This table collects our PET-OMat-S results for the defect formation energy and maximum shift of a host atom of 20 point defects in crystals that contain ruthenium. We run all calculations in UPET 0.3.1.

<table>
<tr><th>crystal</th><th>crystal structure</th><th>defect</th><th>defect formation energy (eV)</th><th>max. shift of a host atom (Å)</th></tr>
<tr><td>RuMo</td><td>WC type</td><td>Mo-on-Ru antisite, +1.2% biaxial strain in the (0001) plane, cell of 36 atoms</td><td>0.820</td><td>0.036</td></tr>
<tr><td>Al4NiRhRu2</td><td>R-3m</td><td>Ni vacancy, cell of 31 atoms</td><td>2.210</td><td>0.049</td></tr>
<tr><td>Al4CuRu</td><td>I422</td><td>Ru-on-Cu antisite, cell of 24 atoms</td><td>−0.403</td><td>0.119</td></tr>
<tr><td>ThRu2</td><td>I4_1/amd</td><td>Th-on-Ru antisite, +1% biaxial strain in the (001) plane, cell of 24 atoms</td><td>0.401</td><td>0.198</td></tr>
<tr><td>BaRuO3</td><td>P6_3/mmc</td><td>Ru vacancy, cell of 39 atoms</td><td>1.184</td><td>0.350</td></tr>
<tr><td>Al3NiRu</td><td>I4mm</td><td>Al vacancy (next to 2 Al, 4 Ni and 4 Ru), cell of 24 atoms</td><td>3.014</td><td>0.319</td></tr>
<tr><td>ZrNiRuSi2</td><td>I-4m2</td><td>Si vacancy, cell of 24 atoms</td><td>2.863</td><td>0.351</td></tr>
<tr><td>ZnRuB4</td><td>Pmm2</td><td>B vacancy (site 2 of 2), cell of 23 atoms</td><td>0.778</td><td>0.440</td></tr>
<tr><td>Ru4Ge3C</td><td>R3</td><td>Ru vacancy (site 1 of 2), cell of 31 atoms</td><td>0.823</td><td>0.323</td></tr>
<tr><td>RuReB4</td><td>P-6m2</td><td>B vacancy (site 2 of 2), cell of 23 atoms</td><td>1.991</td><td>0.044</td></tr>
<tr><td>AlRu3</td><td>Fm-3m</td><td>Ru vacancy (next to 4 Al and 4 Ru), cell of 31 atoms</td><td>0.687</td><td>0.172</td></tr>
<tr><td>RuMoP</td><td>P-62m</td><td>H interstitial, cell of 28 atoms</td><td>0.818</td><td>0.135</td></tr>
<tr><td>RuS2</td><td>Pa-3</td><td>S-on-Ru antisite, cell of 24 atoms</td><td>5.160</td><td>0.139</td></tr>
<tr><td>PtRu5</td><td>P-6m2</td><td>Ru vacancy (site 2 of 3), +1.5% biaxial strain in the (0001) plane, cell of 23 atoms</td><td>3.024</td><td>0.086</td></tr>
<tr><td>BaRu2P2</td><td>I4/mmm</td><td>P vacancy, cell of 24 atoms</td><td>4.441</td><td>0.045</td></tr>
<tr><td>Al4CoNiRu2</td><td>R-3m</td><td>Ni vacancy, cell of 31 atoms</td><td>2.180</td><td>0.041</td></tr>
<tr><td>LaRu2As2</td><td>I4/mmm</td><td>Ru interstitial, cell of 26 atoms</td><td>2.032</td><td>0.417</td></tr>
<tr><td>YRu2Si2</td><td>I4/mmm</td><td>Ru vacancy, cell of 24 atoms</td><td>2.423</td><td>0.139</td></tr>
<tr><td>Ru6WMo</td><td>P-6m2</td><td>Ru vacancy (site 2 of 2), cell of 23 atoms</td><td>2.545</td><td>0.044</td></tr>
<tr><td>Al6CoRu3</td><td>P3m1</td><td>Al vacancy (site 2 of 6), cell of 29 atoms</td><td>3.128</td><td>0.332</td></tr>
</table>

The B vacancy in ZnRuB4 has the largest maximum shift of a host atom in the table, 0.440 Å, and the Mo-on-Ru antisite in RuMo has the smallest maximum shift of a host atom, 0.036 Å. We find no clear link between maximum shift of a host atom and defect formation energy here. We split the table into the 3 crystals that contain molybdenum and the others. The mean maximum shift of a host atom is 0.072 Å for the first group and 0.210 Å for the second.

All defects here are neutral. Their energies assume that atoms are exchanged with the pure elements.